For 6 crystals of space group P4/mmm, the median optical transition energy, birefringence, Young's modulus and Debye temperature given below were obtained from PBEsol calculations performed with VASP.

```
crystal    median optical transition energy (eV)  birefringence, extraordinary less ordinary index  Young's modulus (GPa)  elastic Debye temperature (K)
LaYAl2O6                                    8.43                                            −0.002                 348.30                         731.99
Sr2ZrSnO6                                   8.11                                            −0.002                 234.53                         553.07
SrCaSn2O6                                   8.07                                             0.000                 223.23                         546.39
Ba2HfTiO6                                   7.23                                             0.023                 277.38                         540.25
Ba2ZrHfO6                                   8.36                                            −0.001                 258.84                         508.40
ZrTiPb2O6                                   5.37                                            −0.004                 230.10                         464.38
```

- Among the crystals considered, LaYAl2O6 has the highest median optical transition energy (8.43 eV) and ZrTiPb2O6 the lowest (5.37 eV).
- The median optical transition energy tends to be higher where the Debye temperature is higher, although the trend is not strict.
- Not all crystals follow this pattern. The Debye temperature is higher for SrCaSn2O6 (546.39 K) than for Ba2ZrHfO6 (508.40 K), whereas the median optical transition energy of SrCaSn2O6 (8.07 eV) is lower than that of Ba2ZrHfO6 (8.36 eV).